### Density and mean nearest-neighbour distance across crystals of space group R3m

Calculations with PBEsol, run in VASP 6.6.1, supply the density and mean nearest-neighbour distance of the 15 crystals of space group R3m in the table. The mean atomic mass in the table follows from the formula and not from the calculations.

```
crystal      density (g/cm³)  mean nearest-neighbour distance (Å)  mean atomic mass (u)
CoO                      5.9                                1.858                 37.47
ZrVCN                    6.7                                2.144                 42.05
Rb2CdSeSO6               4.5                                1.935                 44.58
TiCrAsC                  6.4                                2.153                 46.70
GaCuSeO                  5.9                                2.126                 57.06
Al4BSb2As3               4.1                                2.412                 58.70
Al2Ga3Sb2P3              4.2                                2.417                 59.96
Ga3BAs4                  5.3                                2.304                 64.96
AlIn6As2N5               6.3                                2.205                 66.84
Zr3Ta4C7                11.0                                2.252                 77.25
BaTa3O6                 10.6                                2.117                 77.62
Zr2Ge3Sn2C               5.6                                2.460                 81.22
Ge7Sn3                   5.5                                2.532                 86.45
NiTe                     8.4                                2.505                 93.15
In5Sb2As2P               5.5                                2.649                 99.84
```

The table shows a tendency for the mean atomic mass to increase along with the mean nearest-neighbour distance. Al4BSb2As3 and BaTa3O6 run against this trend: Al4BSb2As3 has the larger mean nearest-neighbour distance (2.412 Å against 2.117 Å), yet its mean atomic mass is lower, 58.70 u against 77.62 u. ZrVCN and BaTa3O6 have nearly the same mean nearest-neighbour distance, 2.144 Å and 2.117 Å, but their mean atomic mass differs clearly: 42.05 u against 77.62 u.